# Crystals of three elements, mean nearest-neighbour distance and formation energy

Listed below are the mean nearest-neighbour distance and formation energy of 19 crystals of three elements, as calculated with PBE in the unnamed code. The column with the mean atomic mass needs no calculation, since the formula alone determines it.

| crystal | structure | mean atomic mass (u) | mean nearest-neighbour distance (Å) | formation energy (eV/atom) |
|---|---|---|---|---|
| HfSnO4 | P2/c | 60.2 | 2.0692 | −2.4996 |
| TiZnO3 | C2/m | 32.2 | 1.9413 | −2.3327 |
| TiGeO4 | P2_1/c | 30.7 | 1.9198 | −2.2647 |
| ScAlN2 | P3m1 | 25.0 | 1.9687 | −1.4331 |
| Zr4Se3S | Pm-3m | 79.2 | 2.7128 | −1.0817 |
| Cd3HgO4 | C2/m | 75.2 | 2.1773 | −0.7925 |
| Cd5Se4S | Imm2 | 91.0 | 2.6366 | −0.6331 |
| LiSbSe2 | P2_1/m | 71.7 | 2.6585 | −0.6161 |
| Ga2TeS2 | P1 | 66.2 | 2.3705 | −0.5270 |
| HgCdSe2 | R3m | 117.7 | 2.6925 | −0.4194 |
| Zn4Se3S | Pm-3m | 66.3 | 2.6536 | −0.4094 |
| LaInPb | I4_1md | 153.6 | 3.0905 | −0.3462 |
| AlNi2Cu | P3m1 | 52.0 | 2.4520 | −0.3402 |
| InMo3Te3 | P6_3/m | 112.2 | 2.8694 | −0.2462 |
| Ta3Nb3Sb2 | Pmm2 | 133.1 | 2.7208 | −0.1914 |
| Al4CuAu | Cmme | 61.4 | 2.6012 | −0.1687 |
| Al2BiAs | P3m1 | 84.5 | 2.5674 | −0.1336 |
| SrOs4Sb12 | Im-3 | 135.9 | 2.7140 | −0.1267 |
| TaNb2Bi3 | Cm | 165.6 | 2.8878 | 0.3896 |

The formation energy is highest for TaNb2Bi3 (0.3896 eV/atom) and lowest for HfSnO4 (−2.4996 eV/atom). On the whole, a larger mean nearest-neighbour distance tends to come with a higher formation energy. This does not hold for Zr4Se3S and AlNi2Cu. The mean nearest-neighbour distance of Zr4Se3S is larger (2.7128 Å against 2.4520 Å), but its formation energy of −1.0817 eV/atom is lower than the −0.3402 eV/atom of AlNi2Cu. The 4 crystals that contain oxygen have a mean formation energy of −1.9724 eV/atom, while the others average −0.4189 eV/atom.